Calculations with GLLB-SC, run in GPAW, provide the effective hole mass and band gap of the 13 crystals of two elements listed below. The underlying structures are those obtained from an earlier relaxation with PBEsol.

| crystal | structure | hole mass (mₑ) | band gap (eV) |
|---|---|---|---|
| CdTe | zinc blende | 0.2 | 1.457 |
| Li3Sb | Fm-3m | 0.3 | 1.658 |
| Cs3Bi | Fm-3m | 0.9 | 2.004 |
| NaSi | C2/c | 0.7 | 2.397 |
| SrTe | rock salt | 0.4 | 3.329 |
| SiC | wurtzite | 0.7 | 3.830 |
| TiO2 | P2_1/c | 1.3 | 4.205 |
| Li2Te | antifluorite | 0.5 | 4.276 |
| CsO | Immm | 1.7 | 4.739 |
| Li2Se | antifluorite | 0.7 | 5.244 |
| Al2O3 | R3m | 0.9 | 7.322 |
| LiI | wurtzite | 1.0 | 7.351 |
| CdF2 | P6_222 | 1.9 | 7.628 |

At the upper end of the range of band gaps stands CdF2 with 7.628 eV, and at the lower end CdTe with 1.457 eV. As a rule, those crystals whose band gap is larger also have an effective hole mass that is larger. Not every crystal fits. Li2Te has a larger band gap than Cs3Bi (4.276 eV against 2.004 eV), but a smaller effective hole mass (0.5 mₑ against 0.9 mₑ). Although the band gap of TiO2 (4.205 eV) is close to that of Li2Te (4.276 eV), the two differ markedly in effective hole mass, with 1.3 mₑ and 0.5 mₑ.